# Surface energy and minimum direct gap across films with (11-20) faces

This table lists 11 films with (11-20) faces. For each one it gives the surface energy and minimum direct gap. All values were calculated with PBEsol in VASP.

| crystal | crystal structure | film | surface energy (J/m²) | minimum direct gap (eV) |
|---|---|---|---|---|
| MgS(11-20) | wurtzite | 10.1 Å | 0.61 | 3.38 |
| ZnIn4P4S(11-20) | R3m | 4.1 Å | 0.51 | 1.79 |
| Al3In2As2P3(11-20) | R3m | 8.1 Å | 0.75 | 1.53 |
| MgCdS2(11-20) | P3m1 | 6.1 Å | 0.52 | 2.58 |
| ScInO3(11-20) | P6_3/mmc | 3.4 Å | 0.97 | 2.49 |
| MgSnCS(11-20) | R3m | 3.8 Å | 0.55 | 0.98 |
| MgZn3HgS5(11-20) | R3m | 7.8 Å | 0.42 | 1.93 |
| Ga2In2SbAs3(11-20) | R3m | 8.5 Å | 0.53 | 0.92 |
| CdPb4Te4S(11-20) | R3m | 6.6 Å | 0.44 | 0.34 |
| TiSi3C4(11-20) | P3m1 | 7.8 Å | 2.46 | 0.76 |
| TiO2(11-20) | P6_222 | 6.7 Å | 0.54 | 2.74 |

Which crystal has the largest minimum direct gap? That's MgS(11-20), at 3.38 eV. The smallest belongs to CdPb4Te4S(11-20), at 0.34 eV. The surface energy doesn't tell you much about the minimum direct gap here. They aren't related in any clear way.